Formation energy, mean nearest-neighbour distance and density for a set of crystals that contain hafnium

Using PBEsol in SIESTA, we obtained the formation energy, mean nearest-neighbour distance and density of 14 crystals that contain hafnium. The table shows them.

```
crystal     structure  formation energy (eV/atom)  mean nearest-neighbour distance (Å)  density (g/cm³)
Hf3Si2GeN8         Pm                       −1.27                                1.854            6.833
HfTiCo2Si2     P2_1/m                       −0.91                                2.398            8.284
ZrHfN2           Pmmn                       −2.20                                2.255           10.604
HfSnO4           Pmmm                       −2.64                                2.079            8.033
Hf4Si3Ge         P2/m                       −0.55                                2.700           10.345
Hf2NiPtSi4         Pm                       −0.67                                2.505           10.268
HfNbC2         P4/mmm                       −0.88                                2.263           10.531
HfTi2NbSi8       Amm2                       −0.63                                2.516            5.589
ZrHfGe2O8          P2                       −2.53                                1.936            6.040
HfTi3O8          C2/m                       −3.40                                1.958            5.751
Hf2TiNbO8          P2                       −3.26                                1.995            6.625
HfZnBi         P4/mmm                        0.02                                3.031           11.431
HfIn             Pnma                       −0.03                                2.835           11.033
ZrHf             R-3m                        0.06                                3.142           10.192
```

In most cases, a higher formation energy goes with a larger mean nearest-neighbour distance. An exception is Hf3Si2GeN8. Its formation energy of −1.27 eV/atom is higher than the −2.64 eV/atom of HfSnO4. Its mean nearest-neighbour distance of 1.854 Å is smaller than the 2.079 Å of HfSnO4. For formation energy, ZrHf stands at the top with 0.06 eV/atom. HfTi3O8 stands at the bottom with −3.40 eV/atom.